Lattice parameter b, formation energy and lattice parameter a for a set of crystals of space group Immm that contain gallium

The lattice parameter b, formation energy and lattice parameter a listed here for 6 crystals of space group Immm that contain gallium are calculated values (PBEsol, the unnamed code).

| crystal | b (Å) | formation energy (eV/atom) | a (Å) |
|---|---|---|---|
| Sc4GaN5 | 4.46 | -1.6532 | 3.13 |
| Sc3Ga2N5 | 4.44 | -1.2781 | 3.09 |
| Y3Ga8 | 4.21 | -0.5899 | 4.06 |
| Ca3Ga8 | 4.26 | -0.4692 | 4.21 |
| Ga8Pb3 | 4.35 | 0.0403 | 4.22 |
| Ga3RuC4 | 4.10 | 0.7588 | 3.06 |

In this table, a higher formation energy usually comes with a smaller lattice parameter b. An exception: Ga8Pb3 has a higher formation energy than Y3Ga8 (0.0403 eV/atom against -0.5899 eV/atom), yet its lattice parameter b is larger (4.35 Å against 4.21 Å). The lattice parameter b ranges from 4.10 Å for Ga3RuC4 to 4.46 Å for Sc4GaN5.